# Band gap, volume per atom and density for crystals of space group R-3m

Calculations with WC in Quantum ESPRESSO supplied the band gap, volume per atom and density shown here for 10 crystals of space group R-3m. As a rule, band gaps from WC fall below measured values.

```
crystal  band gap (eV)  volume per atom (Å³)  density (g/cm³)
RuMoN2           0.000                  9.70              9.6
ZrRuN2           0.413                 10.42              8.8
InAlN2           1.863                 10.46              6.7
CoPt             0.000                 13.14             16.1
CuPt             0.000                 13.45             16.0
Pd               0.000                 14.74             12.0
NaN3             4.034                 14.92              1.8
NaP3             0.751                 30.75              1.6
NaAs3            0.000                 33.31              3.1
Cs2O             0.882                 35.25              4.4
```

In general, a larger band gap goes with a lower density in this table. Consider ZrRuN2 and NaAs3. Although the band gap of ZrRuN2 is larger (0.413 eV against 0.000 eV), its density is higher: 8.8 g/cm³ against 3.1 g/cm³. Mean band gap: 1.577 eV for the 4 crystals that contain nitrogen, 0.272 eV for the others.